For 6 gallium-doped crystals, the maximum atomic spin moment and maximum gap near the Fermi level were calculated with mBJ, using VASP, and are listed in the table. The crystal structures had been relaxed with PBE before these calculations.

| crystal | crystal structure | defect | max. spin moment of an atom (μB) | max. gap near the Fermi level (eV) |
|---|---|---|---|---|
| Hf2SiSnO8 | I-4m2 | Ga-doped, cell of 48 atoms | 0.19 | 4.740 |
| SiGeSnN4 | Pm | Ga-doped, cell of 28 atoms | 0.26 | 2.258 |
| GeSn3O8 | Immm | Ga-doped, cell of 24 atoms | 0.18 | 1.954 |
| MgTe | wurtzite | Ga-doped, cell of 36 atoms | 0.26 | 1.732 |
| MgNi2O4 | I4_1/a | Ga-doped, cell of 28 atoms | 1.26 | 1.639 |
| Si2PbN4 | I-42d | Ga-doped, cell of 28 atoms | 0.08 | 1.453 |

The maximum gap near the Fermi level is largest for Ga-doped Hf2SiSnO8 and smallest for Ga-doped Si2PbN4, with values of 4.740 eV and 1.453 eV. Knowing the maximum gap near the Fermi level of a crystal here says little about its maximum atomic spin moment. On average, the maximum gap near the Fermi level is 2.984 eV for the 3 crystals that contain tin, and 1.608 eV for the rest.